Here are 14 crystals of two elements. The columns show density and volume per atom. These are calculated values. The method is revPBE+D3, and the program is GPAW. The mean atomic mass is not a calculated result. It follows from the formula.

| crystal | structure | mean atomic mass (u) | density (g/cm³) | volume per atom (Å³) |
|---|---|---|---|---|
| TaSe2 | P6_3/mmc | 113 | 8.55 | 21.94 |
| SnSe2 | CdI2 type | 92 | 5.69 | 26.92 |
| TaS2 | CdI2 type | 82 | 7.10 | 19.10 |
| GaAs | wurtzite | 72 | 5.11 | 23.51 |
| TiSe2 | CdI2 type | 69 | 5.20 | 21.89 |
| SnS2 | CdI2 type | 61 | 4.37 | 23.15 |
| SnO2 | P4_2/mnm | 50 | 6.74 | 12.38 |
| BeSe | zinc blende | 44 | 4.30 | 16.98 |
| CuO | Cccm | 40 | 5.90 | 11.20 |
| TiO2 | P4_2/mnm | 27 | 4.16 | 10.64 |
| ScF3 | ReO3 type | 25 | 2.54 | 16.64 |
| SiC | wurtzite | 20 | 3.17 | 10.50 |
| SiO2 | R32 | 20 | 2.04 | 16.34 |
| BN | P6_3/mmc | 12 | 2.37 | 8.70 |

TaSe2 has the highest density in the table, at 8.55 g/cm³. SiO2 has the lowest, at 2.04 g/cm³. The density tends to follow the mean atomic mass. Crystals whose mean atomic mass is higher mostly have a density that is higher.

Not every pair fits. GaAs has the higher mean atomic mass, 72 u compared with 50 u for SnO2. Its density, 5.11 g/cm³, is lower than the 6.74 g/cm³ of SnO2. Density depends on two things: mean atomic mass and volume per atom. GaAs wins on mass, since its atoms are heavier. It loses on volume, at 23.51 Å³ against 12.38 Å³ for SnO2. The volume wins, so GaAs is less dense.